Maximum gap near the Fermi level and maximum atomic spin moment of point defects in crystals that contain nitrogen

For this exercise we computed the maximum gap near the Fermi level and maximum atomic spin moment of 10 point defects in crystals that contain nitrogen with HSE06@PBE, using GPAW 26.7.0, and collected the results in the following table. Before these calculations, all structures were relaxed with a different method, PBEsol.

```
crystal    crystal structure                                                                   defect  max. gap near the Fermi level (eV)  max. spin moment of an atom (μB)
BN                         –                                        Si-doped, sheet, cell of 32 atoms                                 2.6                               0.2
Ge3Sn3N8                  Pm                                                                  6.25% C                                 1.6                               0.2
GaAlN2                    Cm    Ga vacancy, −1% biaxial strain in the (11-20) plane, cell of 31 atoms                                 2.5                               0.2
Si3N4                 P6_3/m                                  far pair of C dopants, cell of 28 atoms                                 3.0                               0.2
Mg2SiGeN4               P2_1                                                C-doped, cell of 32 atoms                                 2.5                               0.2
SiGeN2O                 P2_1                                                                    25% F                                 1.9                               0.2
MgGeN2                  P3m1  Mg vacancy, −2.25% biaxial strain in the (0001) plane, cell of 35 atoms                                 1.4                               0.2
Ge3N4                   P31c                                         N interstitial, cell of 29 atoms                                 2.1                               0.2
Si2GeN4                   Pm                                                                 12.5% Bi                                 1.9                               0.1
AlBN2                 Pmc2_1                                               Si-doped, cell of 32 atoms                                 2.7                               0.1
```

Knowing the maximum gap near the Fermi level of a crystal here tells you little about its maximum atomic spin moment, since the two show no clear connection. The maximum gap near the Fermi level ranges from 1.4 eV for the Mg vacancy in MgGeN2 up to 3.0 eV for Si3N4 (far pair of C dopants). Averaged over the 6 crystals that contain germanium, the maximum gap near the Fermi level comes to 1.9 eV, compared with 2.7 eV for the rest of the table.